Calculated ionisation energy, minimum direct gap and electron affinity of films with (110) faces

The table lists the calculated ionisation energy, minimum direct gap and electron affinity of 11 films with (110) faces. All values were obtained with PBEsol+D3 in SIESTA.

| crystal | crystal structure | film | ionisation energy (eV) | minimum direct gap (eV) | electron affinity (eV) |
|---|---|---|---|---|---|
| GaCuSe2(110) | I-42d | 5.9 Å | 5.29 | 0.88 | 4.66 |
| Zn2CdO3(110) | Cmc2_1 | 10.1 Å | 5.78 | 0.92 | 4.87 |
| CdTe(110) | zinc blende | 13.8 Å | 5.32 | 1.38 | 3.93 |
| AlAs(110) | zinc blende | 22.3 Å | 5.26 | 1.49 | 4.37 |
| In2Ge2O7(110) | C2/m | 16.0 Å | 7.29 | 1.57 | 5.89 |
| ZnO(110) | zinc blende | 6.4 Å | 5.89 | 1.60 | 4.30 |
| ZnS(110) | zinc blende | 5.8 Å | 6.03 | 2.77 | 3.52 |
| Sn2IF3(110) | Cmcm | 8.1 Å | 5.52 | 2.82 | 2.70 |
| RbI(110) | CsCl type | 9.2 Å | 4.71 | 3.25 | 1.46 |
| ZnF2(110) | rutile | 6.8 Å | 8.36 | 3.73 | 4.63 |
| RbCl(110) | CsCl type | 8.2 Å | 5.08 | 4.61 | 0.47 |

The minimum direct gap ranges from 0.88 eV for GaCuSe2(110) to 4.61 eV for RbCl(110). The electron affinities and minimum direct gaps in the table are broadly anticorrelated: crystals with a larger electron affinity mostly show a smaller minimum direct gap. One deviation from the trend is found when ZnF2(110) is compared with CdTe(110): with a larger electron affinity (4.63 eV against 3.93 eV), ZnF2(110) nevertheless has a minimum direct gap that is larger (3.73 eV against 1.38 eV).